## Calculated minimum direct gaps for crystals that contain silicon

For 17 crystals that contain silicon I calculated the minimum direct gaps with MS2, using VASP 6.6.1, and collected the results in the table below. Before these calculations, the structures had been relaxed with a different method, PBEsol. Unlike the other columns, the mean atomic mass is simply worked out from the formula.

| crystal | mean atomic mass (u) | minimum direct gap (eV) |
|---|---|---|
| TiSi2O6 (C222) | 22.23 | 4.7 |
| SiSn (zinc blende) | 73.40 | 1.3 |
| Si3GeC2 (Cc) | 30.15 | 0.4 |
| MoSi2 (P6_222) | 50.71 | 0.7 |
| In2Si2O7 (C2/m) | 36.16 | 3.3 |
| SiGe (zinc blende) | 50.36 | 2.6 |
| SiGe3 (P3m1) | 61.49 | 0.4 |
| Si3Ge3N8 (C2) | 29.59 | 3.3 |
| HfSi7C8 (P3m1) | 29.45 | 1.4 |
| Si3CO8 (C2) | 18.69 | 6.4 |
| Y2Si2O7 (C2/m) | 31.45 | 5.2 |
| TiSiO4 (Fmmm) | 23.32 | 3.9 |
| Si3Ge3N8 (Pm) | 29.59 | 3.7 |
| SiC (zinc blende) | 20.05 | 4.9 |
| TiSi3O8 (C2) | 21.68 | 4.9 |
| MgSiN2 (R-3m) | 20.10 | 5.8 |
| HfSiO4 (P2) | 45.10 | 5.0 |

With a mean atomic mass of 30.15 u for Si3GeC2 and 29.59 u for Si3Ge3N8 (Pm), the two are close in that respect, yet the minimum direct gap is quite different (0.4 eV versus 3.7 eV). Looking down the columns, crystals with a higher mean atomic mass usually show a smaller minimum direct gap.

Compare HfSiO4 with HfSi7C8. Although HfSiO4 has the higher mean atomic mass, 45.10 u against 29.45 u, its minimum direct gap of 5.0 eV is larger than that of HfSi7C8, 1.4 eV. The mean minimum direct gap is 4.8 eV for the 7 crystals that contain oxygen and 2.5 eV for all the others.